**Mean nearest-neighbour distance, density and formation energy of crystals of three elements**

Let us work through a set of 8 crystals of three elements. Their mean nearest-neighbour distance, density and formation energy were calculated with VASP at the PBE level and are listed below.

| crystal | mean nearest-neighbour distance (Å) | density (g/cm³) | formation energy (eV/atom) |
|---|---|---|---|
| ZnCd4O5 (I4/m) | 2.256 | 7.59 | -1.046 |
| BaAl9Fe2 (P6/mmm) | 2.537 | 3.74 | -0.324 |
| SrGaSi (Pmma) | 2.718 | 4.24 | -0.427 |
| Nb2CuPt (P4/mmm) | 2.707 | 11.40 | -0.143 |
| Y2Mg3P4 (P-43m) | 2.663 | 2.56 | -0.788 |
| Si6SnPb9 (P3m1) | 2.752 | 6.77 | 0.418 |
| GdInO3 (C2/m) | 2.175 | 7.11 | -2.437 |
| Na3SbSe4 (I-43m) | 2.739 | 3.89 | -0.728 |

In most rows, the formation energy is higher when the mean nearest-neighbour distance is larger. This is a tendency rather than a strict rule. An exception appears with Na3SbSe4 and BaAl9Fe2. Although Na3SbSe4 has the larger mean nearest-neighbour distance (2.739 Å against 2.537 Å), its formation energy of -0.728 eV/atom is lower than the -0.324 eV/atom of BaAl9Fe2.

The volumes here come from PBE, which usually gives them slightly too large, so the densities are slightly too low.